### Crystals that contain cobalt: net spin moment per atom, density and volume per atom

The net spin moment per atom, density and volume per atom of 14 crystals that contain cobalt fill the table below. None of these numbers is measured. The unnamed code computes them all with PBE.

```
crystal                  net moment per atom (μB)  density (g/cm³)  volume per atom (Å³)
Fe5Co (Cmmm)                                 2.24              8.2                  11.4
Fe3CoNi2 (C2/m)                              1.76              8.4                  11.3
Mn2FeCo2Ni2Cu (P4mm)                         1.64              8.2                  11.7
Co9Cu (Amm2)                                 1.46              9.0                  11.0
Fe3CoB2 (Fmm2)                               1.06              7.7                   8.9
Co2Mo (cubic Laves)                          0.61              9.8                  12.1
ZnCoPdPt (Pmm2)                              0.59             12.6                  14.0
Co3IrSiGe (Pm)                               0.28             10.8                  12.0
FeCoB2 (P2_1/m)                              0.27              7.2                   7.8
V2CoNiSiGe (I2_12_12_1)                      0.14              6.4                  13.8
CoSi (Pnma)                                  0.14              6.2                  11.7
Co5Ru3Si8 (Cm)                               0.05              6.8                  12.5
ZnCoO2 (Cm)                                  0.00              5.4                  12.1
CsLiCoF4 (P4/mmm)                            0.00              3.8                  17.0
```

Crystals with a larger net spin moment per atom mostly have a higher density as well. The trend does not hold for Fe5Co and ZnCoPdPt. The net spin moment per atom of Fe5Co (2.24 μB) exceeds that of ZnCoPdPt (0.59 μB), while the density of Fe5Co (8.2 g/cm³) is lower than the 12.6 g/cm³ of ZnCoPdPt. On average, the net spin moment per atom comes to 1.39 μB for the 5 crystals that contain iron and to 0.36 μB for the rest.